### Table of band gap, mean nearest-neighbour distance, formation energy and effective electron mass for crystals that contain barium

My calculations with PBEsol in VASP gave the band gap, mean nearest-neighbour distance, formation energy and effective electron mass of the 10 crystals that contain barium shown in the table.

```
crystal	structure	band gap (eV)	mean nearest-neighbour distance (Å)	formation energy (eV/atom)	electron mass (mₑ)
BaCdWMoO8	I-4	2.6	1.9121	-2.2060	0.875
BaHfGa2O6	I-42m	2.6	2.0670	-2.4352	0.396
BaSrLi2Cl6	P4/mmm	4.1	2.5682	-2.1941	0.495
BaSc2ZrO6	Pmc2_1	3.2	2.1284	-3.3858	1.380
Ba2LiGaO4	P4/mmm	1.6	2.0803	-2.2202	0.309
Ba2Ga2HgO6	R-3m	0.6	1.9982	-1.7744	0.209
BaCaSn4Pb2O12	P4/mmm	1.3	2.2040	-1.8593	0.232
Ba3ZrTi2O9	P4/mmm	1.8	2.1641	-3.2613	0.621
Ba2SrZr3O9	Pmm2	3.2	2.2283	-3.4041	0.565
Ba3CdF8	Pm-3m	4.6	2.4785	-3.4432	0.547
```

I found the largest band gap for Ba3CdF8, at 4.6 eV, while the smallest belongs to Ba2Ga2HgO6, at 0.6 eV. As far as I can see, the band gap tends to be smaller where the formation energy is higher, with some exceptions. For BaSrLi2Cl6 and Ba3ZrTi2O9, the relation is reversed. The formation energy of BaSrLi2Cl6 is higher (-2.1941 eV/atom against -3.2613 eV/atom), but its band gap is larger (4.1 eV against 1.8 eV). Averaged over the 3 crystals that contain gallium, the band gap is 1.6 eV. For the remaining crystals the average is 3.0 eV. BaSrLi2Cl6 and Ba2LiGaO4 have nearly the same formation energy (-2.1941 eV/atom and -2.2202 eV/atom), but their band gaps are clearly different, at 4.1 eV and 1.6 eV.